Crystals that contain nitrogen: density, Young's modulus, elastic constant C44 and elastic constant C12

Listed here are 13 crystals that contain nitrogen with their density, Young's modulus, elastic constant C44 and elastic constant C12, calculated at the PET-OMat-S level using UPET 0.3.1.

| crystal | density (g/cm³) | Young's modulus (GPa) | C44 (GPa) | C12 (GPa) |
|---|---|---|---|---|
| VW2CN2 (P3m1) | 12.739 | 504.5 | 163.85 | 193.65 |
| Nb3V2N5 (R-3m) | 7.371 | 270.4 | 159.82 | 184.97 |
| Hf3N4 (Fd-3m) | 10.561 | 210.6 | 105.67 | 175.46 |
| TaVN2 (P-6m2) | 10.969 | 545.3 | 190.21 | 161.31 |
| GaN (rock salt) | 7.117 | 325.1 | 190.89 | 159.02 |
| HfCrCN (P3m1) | 10.485 | 454.3 | 162.91 | 147.05 |
| Zr2Hf3CN4 (R3m) | 10.839 | 361.3 | 164.80 | 139.35 |
| CaHfN2 (P4/nmm) | 6.435 | 82.6 | 33.48 | 122.73 |
| Ga4InN5 (R-3m) | 7.386 | 292.4 | 106.02 | 118.01 |
| ZrCr2N3 (I4/mmm) | 6.388 | 241.3 | 52.76 | 102.83 |
| YScInN3 (P3m1) | 6.154 | 231.6 | 75.50 | 99.42 |
| NaTiIN (R3m) | 4.693 | 79.3 | 18.36 | 53.05 |
| Sc6Al2CN (Fm-3m) | 3.262 | 199.0 | 83.39 | 42.90 |

At 190.89 GPa, the elastic constant C44 of GaN is the highest in the set. The lowest elastic constant C44 belongs to NaTiIN, with 18.36 GPa. Where one crystal has a higher elastic constant C44 than another, its Young's modulus is in most cases higher too.

GaN does not fit this tendency: its elastic constant C44 is higher than that of VW2CN2 (190.89 GPa against 163.85 GPa), yet its Young's modulus is lower (325.1 GPa against 504.5 GPa). Hf3N4 and ZrCr2N3 also depart from the tendency. Although the elastic constant C44 of Hf3N4 is higher, at 105.67 GPa compared with 52.76 GPa for ZrCr2N3, its Young's modulus (210.6 GPa) is lower than that of ZrCr2N3 (241.3 GPa). TaVN2 and GaN have nearly the same elastic constant C44 (190.21 GPa and 190.89 GPa), yet their Young's moduli differ clearly: 545.3 GPa against 325.1 GPa. Averaged over the 3 crystals that contain vanadium, the elastic constant C44 is 171.29 GPa. For the rest of the table, the mean is 99.38 GPa. Not all of these crystals are necessarily possible to make, and calculations of this kind do not settle the question. Some exist only on paper.